## Formation energy and volume per atom of crystals that contain lead

Using LDA in VASP, we computed the formation energy and volume per atom of 13 crystals that contain lead. The table summarizes what came out. Do not count the mean atomic mass among the computed results. It is fixed by the formula.

```
crystal      structure  formation energy (eV/atom)  volume per atom (Å³)  mean atomic mass (u)
Mg3CdPb2O8        R-3m                       -2.01                12.260                 51.98
SiPbO4            Cmmm                       -1.98                10.581                 49.88
Ru2SnPbO6           R3                       -1.34                11.014                 62.40
Ta3Pb3SeS5        P31m                       -0.98                21.228                116.98
Ta3Pb3Se4S2       P321                       -0.81                22.355                128.70
Pb2SeS            C2/c                       -0.57                26.347                131.36
Pb3TeSeS          P3m1                       -0.49                28.309                143.37
Pd3PbS4           Pmmm                       -0.37                20.376                 81.84
SnPbTeSe         I-4m2                       -0.36                29.198                133.12
SnPbTeSe        P4/mmm                       -0.35                29.351                133.12
ZrAlPb2           Pmma                        0.01                22.936                133.15
SnPbP2           P-6m2                        0.14                26.125                 96.96
Ge3SnPb4          Pmm2                        0.24                32.003                145.67
```

The table shows a positive tendency between volume per atom and formation energy. A larger volume per atom mostly comes with a higher formation energy. Pb3TeSeS and ZrAlPb2 go against this tendency. The volume per atom of Pb3TeSeS (28.309 Å³) is larger than that of ZrAlPb2 (22.936 Å³), yet its formation energy (-0.49 eV/atom) is lower than the formation energy of ZrAlPb2 (0.01 eV/atom). Splitting the table by whether the crystals contain oxygen gives a mean formation energy of -1.78 eV/atom for those 3 crystals and -0.35 eV/atom for the rest. The formation energy spans a range from -2.01 eV/atom for Mg3CdPb2O8 up to 0.24 eV/atom for Ge3SnPb4.